**A look at volume per atom, lattice parameter b and band gap in crystals of space group C2/m that contain tellurium**

Calculations with r2SCAN+D3(BJ) in GPAW give the volume per atom, lattice parameter b and band gap of 11 crystals of space group C2/m that contain tellurium, collected in the table below.

```
crystal      volume per atom (Å³)  b (Å)  band gap (eV)
NbTe2                        26.1  3.659           0.00
TaPt2Te6                     26.6  3.940           0.00
Bi2Sb2Te5S                   32.4  4.267           0.31
Hf3Te2Se2S2                  26.4  3.776           0.00
AlTe                         31.4  4.092           1.79
GaTe                         30.3  4.082           1.32
W2TeS3                       19.7  3.255           0.78
TeSe2                        31.8  3.918           0.83
HfTeS                        27.1  3.761           0.00
MoTeSe                       23.0  3.411           0.90
Hf2VTe2S4                    24.9  3.543           0.00
```

By and large, the larger the volume per atom, the larger the lattice parameter b. The tendency has exceptions, among them TeSe2 and GaTe. Although the volume per atom of TeSe2 is larger, at 31.8 Å³ against 30.3 Å³, its lattice parameter b is smaller: 3.918 Å against 4.082 Å.

Whether all of these crystals can be made is a question such calculations do not answer, and a few exist only on paper.